### Gold-doped crystals: substitution energy, distance to the site's neighbours and change in volume per atom

For 16 gold-doped crystals, substitution energy, distance to the site's neighbours and change in volume per atom were computed at the PBEsol level with VASP, as listed below.

```
crystal   crystal structure                      defect  substitution energy (eV)  mean distance to neighbours (Å)  change in volume (%)
Al                   I4/mmm  Au-doped, cell of 36 atoms                     −0.62                             2.84                −0.120
Al3Ag                  C2/m  Au-doped, cell of 36 atoms                     −0.49                             2.84                 0.108
AlCu              NiAs type  Au-doped, cell of 36 atoms                     −0.30                             2.72                 1.308
TiPd2                I4/mmm  Au-doped, cell of 27 atoms                     −0.01                             2.89                 0.603
NiCu6Pt              P4/mmm  Au-doped, cell of 32 atoms                      0.20                             2.61                 0.462
SrPd2Ge2             I4/mmm  Au-doped, cell of 25 atoms                      0.54                             2.57                 0.681
SrZn2P2               P-3m1  Au-doped, cell of 30 atoms                      0.77                             2.53                 0.389
Ag5Pb2O6              P-31m  Au-doped, cell of 26 atoms                      0.82                             2.30                 0.058
Al6Co                I4/mmm  Au-doped, cell of 35 atoms                      0.91                             2.61                 1.883
Ga5Pd                I4/mcm  Au-doped, cell of 24 atoms                      1.19                             2.71                 1.695
CdS               rock salt  Au-doped, cell of 32 atoms                      1.60                             2.64                 0.176
Co8Si7Ge                 R3  Au-doped, cell of 32 atoms                      2.65                             2.62                 2.774
ZnN2O6                 Pa-3  Au-doped, cell of 36 atoms                      4.00                             2.34                 3.051
LiNbO3                  R3c  Au-doped, cell of 40 atoms                      5.52                             2.52                 2.765
SiC                  P6_3mc  Au-doped, cell of 32 atoms                      5.82                             2.12                 2.373
MgO               rock salt  Au-doped, cell of 32 atoms                      7.85                             2.26                 3.555
```

The distance to the site's neighbours is largest for Au-doped TiPd2 at 2.89 Å and smallest for Au-doped SiC at 2.12 Å. Where the substitution energy is higher, the distance to the site's neighbours is usually smaller. The trend breaks for Au-doped Ga5Pd and Au-doped SrPd2Ge2. Although the substitution energy of Au-doped Ga5Pd is higher, at 1.19 eV against 0.54 eV, its distance to the site's neighbours of 2.71 Å is larger than the 2.57 Å of Au-doped SrPd2Ge2. Another case is Au-doped CdS against Au-doped SrZn2P2. The substitution energy is 1.60 eV for Au-doped CdS and 0.77 eV for Au-doped SrZn2P2, so Au-doped CdS has the higher substitution energy. Its distance to the site's neighbours, however, is larger, at 2.64 Å compared with 2.53 Å for Au-doped SrZn2P2. 4 entries contain oxygen. Their distance to the site's neighbours averages 2.35 Å, compared with 2.64 Å for the others. All defects are taken as neutral, and the energies refer to atoms exchanged with the pure elements.